# Crystals of three elements: band gaps

Band gaps were calculated for 12 crystals of three elements with G0W0@PBE in ABINIT and are collected below. Structures relaxed beforehand with PBE. The mean atomic mass column comes from the formula, not from the calculations.

```
crystal	structure	mean atomic mass (u)	band gap (eV)
RbCuTe	P4/nmm	92.20	0.679
ZrHfS4	P-4m2	66.33	1.539
NbFeSb	half-Heusler	90.17	0.184
SiSeS	I2_12_12_1	46.37	3.825
Zn2TeSe	P-4m2	84.33	1.438
MgZnS2	P-4m2	38.45	3.838
SnPbO3	P4mm	74.78	2.057
Li2ZrN2	P-3m1	26.62	2.443
CuAgO	Cmme	62.47	0.947
BC2N	Pmm2	12.21	2.981
ZrPtSi	half-Heusler	104.80	1.703
Al2InP3	P3m1	43.62	1.872
```

The largest band gap belongs to MgZnS2 (3.838 eV) and the smallest to NbFeSb (0.184 eV). Where the band gap is larger, the mean atomic mass is mostly lower. ZrPtSi and CuAgO go against the trend. Band gap: 1.703 eV and 0.947 eV. Mean atomic mass: 104.80 u and 62.47 u, so the mean atomic mass of ZrPtSi is higher.